### A table of minimum direct gap, electron affinity and ionisation energy for films that contain lithium

This table gathers calculated values of minimum direct gap, electron affinity and ionisation energy for 14 films that contain lithium. The calculations used HSE06@PBE and were run in GPAW. Structural relaxation was done separately, with PBE.

<table>
<tr><th>crystal</th><th>crystal structure</th><th>film</th><th>minimum direct gap (eV)</th><th>electron affinity (eV)</th><th>ionisation energy (eV)</th></tr>
<tr><td>Li2WGeO6(11-20)</td><td>R-3</td><td>10.1 Å</td><td>4.0</td><td>4.0</td><td>7.915</td></tr>
<tr><td>LiAlS2(11-20)</td><td>R3m</td><td>5.7 Å</td><td>3.1</td><td>3.8</td><td>6.873</td></tr>
<tr><td>Li3PS4(100)</td><td>I-42m</td><td>8.4 Å</td><td>3.0</td><td>3.4</td><td>6.474</td></tr>
<tr><td>LiInTe2(110)</td><td>I-42d</td><td>13.8 Å</td><td>2.3</td><td>3.8</td><td>6.074</td></tr>
<tr><td>Li2O(111)</td><td>antifluorite</td><td>13.4 Å</td><td>4.3</td><td>0.9</td><td>5.223</td></tr>
<tr><td>LiP5(100)</td><td>Pna2_1</td><td>10.5 Å</td><td>1.4</td><td>3.6</td><td>4.880</td></tr>
<tr><td>Li5H2I3(110)</td><td>–</td><td>11 Å, H at the surface</td><td>3.5</td><td>1.2</td><td>4.699</td></tr>
<tr><td>LiZnN(110)</td><td>half-Heusler</td><td>10.4 Å</td><td>1.5</td><td>3.2</td><td>4.660</td></tr>
<tr><td>LiBeAs(100)</td><td>P4/nmm</td><td>11.3 Å</td><td>2.3</td><td>2.7</td><td>4.517</td></tr>
<tr><td>Na2LiGaAs2(110)</td><td>Cmce</td><td>13.9 Å</td><td>1.4</td><td>3.2</td><td>4.471</td></tr>
<tr><td>Li3As(11-20)</td><td>P6/mmm</td><td>11.3 Å</td><td>1.6</td><td>3.0</td><td>4.417</td></tr>
<tr><td>Li4CdP2(11-20)</td><td>R-3m</td><td>4.4 Å</td><td>2.0</td><td>2.3</td><td>4.293</td></tr>
<tr><td>LiMgP(10-10)</td><td>P-62m</td><td>11.3 Å</td><td>1.5</td><td>2.9</td><td>4.237</td></tr>
<tr><td>Li2AgSb(100)</td><td>Cmcm</td><td>8.1 Å</td><td>0.8</td><td>3.0</td><td>3.715</td></tr>
</table>

As a general tendency, the minimum direct gap is larger in crystals whose ionisation energy is higher. An exception appears for LiP5(100) and Li4CdP2(11-20), where LiP5(100) has the higher ionisation energy (4.880 eV against 4.293 eV) but a smaller minimum direct gap (1.4 eV against 2.0 eV). The ionisation energy ranges from 3.715 eV for Li2AgSb(100) to 7.915 eV for Li2WGeO6(11-20). A similar ionisation energy does not mean a similar minimum direct gap: Li5H2I3(110) and LiZnN(110) have 4.699 eV and 4.660 eV, but 3.5 eV and 1.5 eV.